Table of change in volume per atom and substitution energy for point defects in crystals that contain aluminium

For 10 point defects in crystals that contain aluminium, the change in volume per atom and substitution energy were computed with LDA, using the unnamed plane-wave code. The results are given in the table.

| crystal | crystal structure | defect | change in volume (%) | substitution energy (eV) |
|---|---|---|---|---|
| Al4RhRu3 | Im-3m | Pt-doped, cell of 32 atoms | 0.3 | -0.35 |
| HfAl3 | I4/mmm | Ta-doped, cell of 40 atoms | -0.7 | 0.74 |
| LaYAl2O6 | R32 | Pb-doped, cell of 40 atoms | 5.9 | 9.34 |
| AlCu | C2/m | Co-doped, cell of 30 atoms | -0.6 | -0.83 |
| AlGaBi2O6 | R3 | Sn-doped, cell of 40 atoms | -0.5 | 0.63 |
| GaAlAs2 | Cm | Hg-doped, cell of 24 atoms | 1.6 | 1.47 |
| Y2ScAlN4 | R-3m | O-doped, cell of 32 atoms | -0.3 | -3.29 |
| Ti5Al2C3 | R-3m | Mg-doped, cell of 40 atoms | 0.8 | 3.81 |
| ScAlGaInO6 | R3 | Zr-doped, cell of 40 atoms | 1.1 | 1.83 |
| AlGaInAs3 | Cm | Sn-doped, cell of 36 atoms | 1.9 | 1.22 |

Crystals with a larger change in volume per atom mostly have a higher substitution energy as well, though this is a tendency and not a strict rule. The trend does not hold for O-doped Y2ScAlN4 and Ta-doped HfAl3. The change in volume per atom is -0.3 % for O-doped Y2ScAlN4 and -0.7 % for Ta-doped HfAl3, while the substitution energy is -3.29 eV and 0.74 eV respectively, so the substitution energy of O-doped Y2ScAlN4 is lower. The change in volume per atom ranges from -0.7 % for Ta-doped HfAl3 to 5.9 % for Pb-doped LaYAl2O6. Of the crystals in the table, 3 contain oxygen. Their mean change in volume per atom is 2.2 %, while the others average 0.4 %.